The basal-plane Drude plasma energy, volume per atom and basal-plane product of resistivity and mean free path of the 7 crystals of space group P4/mmm in the following table are calculated values, obtained with PBEsol as implemented in GPAW. The mean atomic mass needs no calculation of the crystal and is obtained from the formula alone.

| crystal | basal-plane Drude plasma energy (eV) | volume per atom (Å³) | mean atomic mass (u) | basal-plane product of resistivity and mean free path (×10⁻¹⁶ Ω m²) |
|---|---|---|---|---|
| LiCu | 8.013 | 12.52 | 35.2 | 8.0 |
| Cu2PtW | 5.845 | 13.62 | 126.5 | 5.4 |
| V3W | 7.457 | 13.70 | 84.2 | 4.4 |
| RhIr | 9.953 | 13.81 | 147.6 | 3.6 |
| NbWSi4 | 4.287 | 13.91 | 64.8 | 16.9 |
| Pt3Ru | 7.530 | 14.60 | 171.6 | 4.6 |
| TlCd | 9.376 | 24.83 | 158.4 | 7.8 |

There is a general tendency for the mean atomic mass to be higher in crystals whose volume per atom is larger. NbWSi4 and Cu2PtW go against this: NbWSi4 has the larger volume per atom of the two (13.91 Å³ against 13.62 Å³), yet its mean atomic mass is lower (64.8 u against 126.5 u). RhIr and NbWSi4 nearly match in volume per atom, at 13.81 Å³ and 13.91 Å³, but not in mean atomic mass, where they give 147.6 u and 64.8 u. The volume per atom ranges from 12.52 Å³ for LiCu up to 24.83 Å³ for TlCd.